Computed effective hole mass, volume per atom and formation energy of crystals of three elements

For 7 crystals of three elements, we calculated the effective hole mass, volume per atom and formation energy with PBEsol in VASP 6.6.1, and the results are collected below. The mean atomic mass was worked out from the formula of each crystal, not from the calculations.

```
crystal   structure  hole mass (mₑ)  volume per atom (Å³)  mean atomic mass (u)  formation energy (eV/atom)
Zn4TeSe3       P3m1            0.24                23.774                  78.3                      -0.574
ZrHf2O6       P-3m1            0.71                10.642                  60.5                      -3.587
YTaO4        P2_1/c            3.41                12.990                  55.6                      -3.299
WSnO4          Pnna            1.48                13.601                  61.1                      -1.957
NbBS4      I4_1/amd            0.93                17.031                  38.7                      -0.642
GeSn3O8        Cmmm            1.42                11.485                  46.4                      -1.753
BaMoS4       I4_1/a            1.08                27.172                  60.3                      -0.989
```

- The volume per atom is largest for BaMoS4 and smallest for ZrHf2O6, at 27.172 Å³ and 10.642 Å³ respectively.
- On the whole, crystals with a larger volume per atom also have a higher formation energy, though the trend is not strict.
- Comparing YTaO4 and GeSn3O8 shows an exception. The volume per atom is larger for YTaO4 (12.990 Å³) than for GeSn3O8 (11.485 Å³). The formation energy, however, is lower for YTaO4 (-3.299 eV/atom) than for GeSn3O8 (-1.753 eV/atom).
- The mean volume per atom is 12.180 Å³ for the 4 crystals that contain oxygen and 22.659 Å³ for all the others.